### Calculated values of minimum direct gaps across crystals of space group Pmm2

We compute the minimum direct gaps of 10 crystals of space group Pmm2 with PBEsol, using GPAW with local orbitals, and collect the results in the table below. The mean atomic mass column reflects the composition only and is not a result of the calculations.

```
crystal     minimum direct gap (eV)  mean atomic mass (u)
AlGaIn2As4                    0.225                  78.3
Si5Ge6Sn                      0.266                  57.9
GaB3SbAs3                     0.346                  56.1
Al3GaSbAs3                    0.823                  62.1
Al2In2As3P                    0.847                  67.4
AlInAsP                       1.049                  61.9
SrCdAsI                       1.263                 100.5
ZrTiSn2O6                     1.385                  47.3
ZrTiPb2O6                     2.161                  64.9
Ta2O5                         2.386                  63.1
```

Across the table, the minimum direct gap gives no clear indication of the mean atomic mass. We split the table into the 3 crystals that contain oxygen and the others. Their mean minimum direct gap is 1.977 eV and 0.688 eV, respectively. The largest minimum direct gap belongs to Ta2O5 (2.386 eV) and the smallest minimum direct gap to AlGaIn2As4 (0.225 eV).